# Change in volume per atom and maximum gap near the Fermi level calculated for gallium-doped crystals that contain oxygen

Using VASP 6.6.1, we computed the change in volume per atom and maximum gap near the Fermi level of 19 gallium-doped crystals that contain oxygen at the r2SCAN level. The results are listed in the table.

```
crystal,crystal structure,defect,change in volume (%),max. gap near the Fermi level (eV)
ScTaSi2O8,I-4m2,"Ga-doped, cell of 36 atoms",2.0,3.850
Cr2CdO4,spinel,"Ga-doped, cell of 28 atoms",-1.7,1.669
Na2CdSiO4,C222_1,"Ga-doped, cell of 32 atoms",1.4,2.764
Mg4SiSnO8,F-43m,"Ga-doped, cell of 28 atoms",1.7,3.152
InAgO2,R-3m,"Ga-doped, cell of 28 atoms",-2.9,0.731
Mg2TiGeO6,R3,"Ga-doped, cell of 40 atoms",0.7,3.703
SiGe3O8,Pmmm,"Ga-doped, cell of 36 atoms",0.9,3.202
AlAgSiO4,I-4,"Ga-doped, cell of 35 atoms",0.1,2.580
HfTiO4,P2_12_12,"Ga-doped, cell of 24 atoms",0.4,3.054
TiSiO4,F-43m,"Ga-doped, cell of 24 atoms",4.5,4.627
Zn2CdO3,Cmc2_1,"Ga-doped, cell of 24 atoms",0.4,0.506
CaMgC2O6,R-3,"Ga-doped, cell of 40 atoms",2.8,5.188
Si3GeO8,C2,"Ga-doped, cell of 24 atoms",2.5,5.077
TiSi2GeO8,Pm,"Ga-doped, cell of 48 atoms",0.6,1.918
ZnSnO3,R-3,"Ga-doped, cell of 40 atoms",0.4,1.925
MgZn2O3,R3,"Ga-doped, cell of 24 atoms",1.2,1.733
ZrHfGe2O8,I-4,"Ga-doped, cell of 24 atoms",0.9,4.641
Mg3CdO4,P-4m2,"Ga-doped, cell of 32 atoms",0.5,1.982
MgCuO2,P2_1/m,"Ga-doped, cell of 32 atoms",0.6,1.191
```

Values of the change in volume per atom span the interval between -2.9 %, found for Ga-doped InAgO2, and 4.5 %, found for Ga-doped TiSiO4. In general, the change in volume per atom increases with the maximum gap near the Fermi level, so that a larger maximum gap near the Fermi level mostly goes along with a larger change in volume per atom. This trend is not without exceptions. Ga-doped HfTiO4 has a larger maximum gap near the Fermi level than Ga-doped MgZn2O3 (3.054 eV against 1.733 eV), yet its change in volume per atom is smaller (0.4 % against 1.2 %).